## The mean nearest-neighbour distance, density of states near the Fermi level, density and Fermi velocity of crystals with the fluorite structure that contain hydrogen

Here we look at 6 crystals with the fluorite structure that contain hydrogen. For each one, the table gives the mean nearest-neighbour distance, density of states near the Fermi level, density and Fermi velocity as calculated with PBE using ABINIT.

| crystal | mean nearest-neighbour distance (Å) | DOS within 0.2 eV of the Fermi level (states/eV per atom) | density (g/cm³) | mean Fermi velocity (×10⁵ m/s) |
|---|---|---|---|---|
| LuH2 | 2.172 | 0.20 | 9.314 | 7.14 |
| ScH2 | 2.068 | 0.24 | 2.865 | 5.48 |
| HfH2 | 2.047 | 0.41 | 11.356 | 2.80 |
| NbH2 | 1.975 | 0.34 | 6.646 | 5.32 |
| TiH2 | 1.915 | 0.58 | 3.831 | 1.90 |
| VH2 | 1.823 | 0.48 | 4.717 | 3.40 |

As a general pattern, the density of states near the Fermi level tends to be lower where the mean nearest-neighbour distance is larger. Some crystals may not follow it. Not every pair follows it. Compare HfH2 and NbH2: the mean nearest-neighbour distance of HfH2 is 2.047 Å, that of NbH2 is 1.975 Å, but for the density of states near the Fermi level we find 0.41 states/eV per atom for HfH2 and 0.34 states/eV per atom for NbH2, so the density of states near the Fermi level of HfH2 is higher. The largest mean nearest-neighbour distance belongs to LuH2, at 2.172 Å. At the other end sits VH2, whose mean nearest-neighbour distance of 1.823 Å is the smallest in the table.